## Calculated electronic permittivity and static permittivity of crystals of space group R3c

This table holds calculated electronic permittivity and static permittivity for 16 crystals of space group R3c. The calculations were done in the unnamed plane-wave code at the PBEsol level.

| crystal | electronic relative permittivity | static relative permittivity |
|---|---|---|
| CaTiO3 | 5.8 | 52.87 |
| ZnSiO3 | 4.1 | 24.27 |
| AlBiO3 | 6.2 | 53.96 |
| ScGaO3 | 4.7 | 18.07 |
| Li3BiS3 | 6.4 | 12.59 |
| ZnGeO3 | 4.8 | 18.87 |
| AlGaS3 | 8.9 | 19.73 |
| LiTaO3 | 5.1 | 40.89 |
| AlBiS3 | 10.7 | 30.58 |
| MgTiO3 | 5.1 | 23.64 |
| AlInS3 | 8.4 | 18.04 |
| ScAlO3 | 4.2 | 15.50 |
| NaTaO3 | 5.2 | 138.30 |
| Li3BiSe3 | 7.5 | 13.56 |
| LiNbO3 | 5.4 | 38.57 |
| YInO3 | 4.5 | 14.33 |

- No crystal in the table exceeds the electronic permittivity of AlBiS3, which is 10.7, and none falls below that of ZnSiO3, which is 4.1.
- In this table, the electronic permittivity and the static permittivity show no clear relation.
- The 4 crystals that contain sulfur have a mean electronic permittivity of 8.6. For the others, the mean is 5.2.